**Mean nearest-neighbour distance and density computed for crystals that contain carbon**

VASP 6.6.1 was used to calculate mean nearest-neighbour distance and density at the PBEsol level for 12 crystals that contain carbon, and the table reports the values obtained. Unlike the other quantities, the mean atomic mass requires no calculation of the crystal. It is fixed by the formula.

```
crystal     structure  mean nearest-neighbour distance (Å)  mean atomic mass (u)  density (g/cm³)
Si7C9            P3m1                               1.7598                 19.04              3.2
SiCO4              C2                               1.4070                 17.35              2.1
WMo6C7          P-6m2                               2.1829                 60.26              9.8
Ta2VCN2            Pm                               2.0568                 75.48             11.7
ZrNb5CN5         P3m1                               2.1883                 53.15              8.2
Zr3Hf3C4N2       P321                               2.2887                 73.77             10.1
LiInB2C2         Imm2                               1.8544                 27.90              4.0
Ti2TaSiC2        P3m1                               2.2133                 54.80              7.5
Hf6TaC4N3         R3m                               2.2483                 95.85             13.6
TaAlSiC           R3m                               2.2404                 62.01              7.9
V6AlSiC4        P-6m2                               2.1114                 34.06              5.4
ZrHf2PC           R3m                               2.3840                 98.24              9.7
```

The largest mean nearest-neighbour distance in the table belongs to ZrHf2PC (2.3840 Å), the smallest to SiCO4 (1.4070 Å). Crystals with a larger mean nearest-neighbour distance mostly have a higher mean atomic mass as well. Ti2TaSiC2 and Ta2VCN2 deviate from this tendency. Ti2TaSiC2 has the larger mean nearest-neighbour distance of the two (2.2133 Å against 2.0568 Å), yet its mean atomic mass is lower than that of Ta2VCN2 (54.80 u against 75.48 u). The mean nearest-neighbour distance is almost equal for Hf6TaC4N3 (2.2483 Å) and TaAlSiC (2.2404 Å). The mean atomic mass, however, differs clearly: 95.85 u against 62.01 u.